## Effective hole mass, lattice parameter a and minimum direct gap of crystals of space group P3m1

The table lists the effective hole mass, lattice parameter a and minimum direct gap of 13 crystals of space group P3m1. All values were calculated with PBEsol+D3 in SIESTA 5.4.2.

```
crystal,hole mass (mₑ),a (Å),minimum direct gap (eV)
Al2InP3,0.30,3.959,2.01
MgZnCdS3,0.48,3.953,1.87
GaAlP2,0.32,3.848,1.63
Mg4TeS3,0.46,4.141,1.41
MgCd2Se3,0.27,4.249,1.16
MgCd3Se2S2,0.32,4.146,1.07
SnSeS,0.55,3.757,0.88
AlGa2As3,0.13,4.008,0.87
Al2InSb3,0.13,4.435,0.78
Zn3Te2Se,0.19,4.200,0.71
Zn2TeSe,0.22,4.142,0.61
AlGa2Sb3,0.07,4.332,0.36
Al2SbP,0.27,4.092,0.32
```

The table shows a trend. Where the effective hole mass is larger, the lattice parameter a is mostly smaller. MgCd2Se3 is an exception. Its effective hole mass is larger than that of AlGa2As3 (0.27 mₑ against 0.13 mₑ). Yet its lattice parameter a is larger: 4.249 Å against 4.008 Å.